Computed minimum direct gap, ionisation energy and mean nearest-neighbour distance for sheets that contain arsenic

For 6 sheets that contain arsenic, the table gives the minimum direct gap, ionisation energy and mean nearest-neighbour distance obtained from r2SCAN calculations in GPAW.

\begin{tabular}{lrrr}
\hline
crystal & minimum direct gap (eV) & ionisation energy (eV) & mean nearest-neighbour distance (Å) \\
\hline
AsI3 & 2.50 & 6.47 & 2.8791 \\
SbAsI6 & 2.37 & 6.30 & 2.9065 \\
GaAs & 1.57 & 5.40 & 2.3366 \\
BiAsTe2Se & 0.99 & 5.28 & 2.8357 \\
BAs & 0.98 & 5.10 & 1.9459 \\
Ga3As2N & 0.65 & 4.93 & 2.0282 \\
\hline
\end{tabular}

At 2.50 eV, the minimum direct gap of AsI3 is the largest in the set. That of Ga3As2N, 0.65 eV, is the smallest. Here the ionisation energy and the minimum direct gap put the crystals in one and the same order.